### Crystals of space group I-4: band gaps

This entry covers 6 crystals of space group I-4. Their band gaps come from G0W0@PBE calculations run in ABINIT. Before these calculations, all structures had been relaxed with PBEsol. The mean atomic mass in the table is not a calculated result. It follows directly from the formula.

| crystal | mean atomic mass (u) | band gap (eV) |
|---|---|---|
| BPO4 | 17.6 | 10.333 |
| BNO4 | 14.8 | 9.528 |
| AlPO4 | 20.3 | 8.851 |
| BAsO4 | 25.0 | 7.119 |
| BSbO4 | 32.8 | 4.934 |
| SiGeS4 | 38.2 | 3.716 |

In general, where the mean atomic mass is higher, the band gap is smaller, with some exceptions. BPO4 does not fit this tendency. Its mean atomic mass is higher than that of BNO4 (17.6 u against 14.8 u), yet its band gap is larger (10.333 eV against 9.528 eV). In the series BNO4 9.528 eV, BPO4 10.333 eV, BAsO4 7.119 eV, BSbO4 4.934 eV, only one element changes, moving down its group, but the band gap follows no single direction. Looking at the band gap, SiGeS4 is at the low end of the table with 3.716 eV and BPO4 at the high end with 10.333 eV.